The Fermi velocity and maximum zone-centre phonon frequency without LO shift given here for 19 crystals that contain carbon are results of PBEsol calculations run in SIESTA.

```
crystal           mean Fermi velocity (×10⁵ m/s)  max. phonon at Γ, no LO shift (cm⁻¹)
SiC (Fmmm)                                   6.9                                1150.8
NbVCN (P-6m2)                                4.8                                 746.7
Hf2CN (P4/mmm)                               9.3                                 554.3
MoC (rock salt)                              6.0                                 408.4
SiC (Pmma)                                   7.9                                1017.1
HfNbCN (P-6m2)                               6.0                                 659.2
Ti2CN (P4/mmm)                               6.2                                 619.0
YC2 (I4/mmm)                                 9.6                                1624.7
NbMoCN (R3m)                                 5.2                                 723.1
LuC2 (I4/mmm)                               10.4                                1612.0
CrC (rock salt)                              3.3                                 493.9
NbC (rock salt)                              8.2                                 542.5
TaSiC2 (P-4m2)                               4.2                                 733.6
TiNbCN (P-6m2)                               5.2                                 714.4
Zr2CN (P4/mmm)                               8.1                                 524.7
SiC (rock salt)                              5.2                                 444.3
ZrTiCN (P4/mmm)                              6.3                                 615.9
WC (zinc blende)                             4.6                                 629.6
Nb2CN (P-3m1)                                4.6                                 731.1
```

In this set, the Fermi velocity does not follow the maximum zone-centre phonon frequency without LO shift in any clear way. Moving one element down its group gives no consistent change in the maximum zone-centre phonon frequency without LO shift: Ti2CN 619.0 cm⁻¹, Zr2CN 524.7 cm⁻¹, Hf2CN 554.3 cm⁻¹. The values of maximum zone-centre phonon frequency without LO shift span from 1624.7 cm⁻¹ for YC2 down to 408.4 cm⁻¹ for MoC.